### Calculated density and lattice parameter a of crystals of space group Fm-3m that contain oxygen

For 13 crystals of space group Fm-3m that contain oxygen, the density and lattice parameter a below were calculated with SevenNet-0 using SevenNet. Mean atomic masses follow from the formulas, not from the calculations.

```
crystal    density (g/cm³)  mean atomic mass (u)  a (Å)
CaLaTi2O6              5.1                 37.07  7.852
Ca2ZrHfO6              5.2                 44.59  8.266
Sr2VInO6               5.5                 43.70  8.066
Sr2ZrSnO6              5.6                 48.12  8.306
Sr2NbInO6              5.6                 47.90  8.283
KTi2BiO6               6.0                 43.98  7.846
Ba2YRuO6               6.2                 56.06  8.454
Ba2ZrSnO6              6.4                 58.06  8.436
Ba2TiSnO6              6.4                 53.72  8.218
Ba2NaReO6              6.5                 57.99  8.418
Sr2TaInO6              6.7                 56.70  8.260
Ba2TlReO6              7.2                 76.12  8.893
Ba2CoReO6              7.4                 61.58  8.194
```

The largest lattice parameter a belongs to Ba2TlReO6 (8.893 Å), the smallest lattice parameter a to KTi2BiO6 (7.846 Å). A larger lattice parameter a tends to go with a higher mean atomic mass. Against this, Sr2ZrSnO6 has a larger lattice parameter a than Ba2CoReO6 (8.306 Å against 8.194 Å) but a lower mean atomic mass (48.12 u against 61.58 u). The lattice parameter a shows no steady trend down the group: Sr2VInO6 8.066 Å, Sr2NbInO6 8.283 Å, Sr2TaInO6 8.260 Å. Of the crystals, 3 contain titanium. Their mean lattice parameter a is 7.972 Å, against 8.358 Å for the rest.